Using r2SCAN as implemented in the unnamed plane-wave code, we obtain the density, basal-plane phonon-limited resistivity at 300 K, electron mean free path at 300 K and mean nearest-neighbour distance of 10 crystals that contain molybdenum, shown in the table.

```
crystal   structure  density (g/cm³)  basal-plane phonon-limited resistivity at 300 K (μΩ cm)  electron mean free path at 300 K (nm)  mean nearest-neighbour distance (Å)
Nb5Mo3       P4/mmm              9.2                                                      6.7                                  10.06                               2.7746
TaMo7        P4/mmm             11.1                                                      6.9                                  15.80                               2.7376
Ta3Mo2       I4/mmm             14.4                                                      9.0                                   8.10                               2.7669
Ta3Mo2         R-3m             14.4                                                     12.3                                   8.96                               2.7505
Al5Mo          R-3c              4.2                                                     20.6                                  11.56                               2.7126
TaPt6Mo       P-6m2             19.5                                                     21.4                                   7.41                               2.7313
TiMo2CN2      P-6m2              7.8                                                     22.4                                   8.83                               2.1593
TiMoC2        P-3m1              6.5                                                     62.7                                   2.57                               2.2024
TaMoC2          P-6             10.8                                                     77.6                                   2.64                               2.1092
TaMoSi        P-62m             11.1                                                     80.9                                   5.51                               2.5559
```

Of all crystals listed, TaMo7 shows the longest electron mean free path at 300 K, at 15.80 nm, while TiMoC2 shows the shortest, at 2.57 nm. A higher basal-plane phonon-limited resistivity at 300 K largely goes together with a shorter electron mean free path at 300 K, though not for every pair of crystals. Al5Mo departs from this trend: its basal-plane phonon-limited resistivity at 300 K is higher than that of Ta3Mo2 (I4/mmm) (20.6 μΩ cm against 9.0 μΩ cm), yet its electron mean free path at 300 K is longer (11.56 nm against 8.10 nm).